### Band gaps of crystals of 5 elements

For 8 crystals of 5 elements we computed the band gaps with AM05 in VASP 6.6.1, and the results are collected in the table. We did not relax the structures with the same method. They had been relaxed with PBEsol before these calculations. The mean atomic mass is included for reference and is simply worked out from the formula of each crystal.

| crystal | structure | mean atomic mass (u) | band gap (eV) |
|---|---|---|---|
| LaScAlGaO6 | R3 | 37.7 | 4.6 |
| HfSiGeSnO8 | Pmmm | 43.8 | 1.4 |
| Zn2Cd2TeSe2S | P3m1 | 84.1 | 0.5 |
| AlGaIn2SbAs3 | Pmm2 | 84.1 | 0.2 |
| In4Ni3Cu2Ag2Pd5 | Cm | 94.4 | 0.0 |
| Tl8Te2SeC4S | R3m | 128.1 | 0.0 |
| In2NiCuAgPd3 | Pm | 97.4 | 0.0 |
| MnFe4Co6Ni4Pd | Fmmm | 60.8 | 0.0 |

The mean atomic mass and the band gap broadly run against each other here. Where the mean atomic mass is higher, the band gap is mostly smaller. Compare Zn2Cd2TeSe2S with MnFe4Co6Ni4Pd. Although Zn2Cd2TeSe2S has a higher mean atomic mass (84.1 u versus 60.8 u), its band gap is larger (0.5 eV versus 0.0 eV). Not all of these crystals need be possible to make. Calculations like these cannot settle that, and some of the structures exist only on paper.